For this table we took 9 crystals of space group P-3m1 and ran PBE calculations in VASP to get their density and volume per atom. The mean atomic mass column came from the formulas, not from the calculations.

| crystal | density (g/cm³) | mean atomic mass (u) | volume per atom (Å³) |
|---|---|---|---|
| ScIn3N2 | 6.465 | 69.57 | 17.87 |
| KNb2W2 | 6.999 | 118.52 | 28.12 |
| Ga2SnSe4 | 5.040 | 82.01 | 27.02 |
| YPdF2 | 5.325 | 58.33 | 18.19 |
| RuSi4 | 4.977 | 42.68 | 14.24 |
| MgZr2N | 5.128 | 55.19 | 17.87 |
| PdPt2S6 | 5.477 | 76.55 | 23.21 |
| HfPdSe4 | 6.220 | 100.13 | 26.73 |
| TiCuCl2 | 3.779 | 45.58 | 20.03 |

Looking down the volume per atom column, KNb2W2 came out on top with 28.12 Å³, while RuSi4 was at the other end with 14.24 Å³. Crystals whose volume per atom was larger usually had a mean atomic mass that was higher as well, with some exceptions. An exception we marked was TiCuCl2. Its volume per atom of 20.03 Å³ was larger than the 17.87 Å³ of ScIn3N2, but its mean atomic mass of 45.58 u came out lower than the 69.57 u of ScIn3N2.